### Computed energy above the bulk, effective electron mass and effective hole mass, sheets that contain indium

Below are energy above the bulk, effective electron mass and effective hole mass of 11 sheets that contain indium. All values come from PBE+D3(BJ) calculations run in VASP 6.6.1.

| crystal | form | energy above the bulk (J/m²) | electron mass (mₑ) | hole mass (mₑ) |
|---|---|---|---|---|
| In4TeSe2S | single layer | 0.28 | 0.195 | 0.285 |
| Ga2InSe2S | 2 layers | 0.30 | 0.168 | 4.208 |
| Ga5InSe4S2 | 2 layers | 0.30 | 0.164 | 3.878 |
| In6Se5S | 2 layers | 0.30 | 0.163 | 2.228 |
| GaIn2Se3 | 2 layers | 0.31 | 0.148 | 2.058 |
| AlInS3 | single layer | 0.31 | 0.455 | 0.511 |
| Ga2In4Se5S | 2 layers | 0.32 | 0.165 | 2.555 |
| GaInTe2 | 2 layers | 0.32 | 0.254 | 1.086 |
| Ga3In3Te2Se4 | 2 layers | 0.33 | 0.142 | 4.526 |
| YInSe2S | single layer | 0.34 | 0.465 | 0.420 |
| InS | 5 layers | 0.58 | 0.297 | 0.800 |

As a rule, though not without exceptions, a crystal with a larger effective electron mass has a smaller effective hole mass. Ga2InSe2S and GaIn2Se3 run against this: Ga2InSe2S has the larger effective electron mass (0.168 mₑ against 0.148 mₑ), yet its effective hole mass is larger, 4.208 mₑ against 2.058 mₑ. Likewise, AlInS3 has a larger effective electron mass than In4TeSe2S (0.455 mₑ against 0.195 mₑ) while its effective hole mass (0.511 mₑ) is larger than that of In4TeSe2S (0.285 mₑ). Of the entries, 6 contain gallium. Their effective electron mass averages 0.173 mₑ, that of the others 0.315 mₑ. The effective electron mass is largest for YInSe2S and smallest for Ga3In3Te2Se4, at 0.465 mₑ and 0.142 mₑ.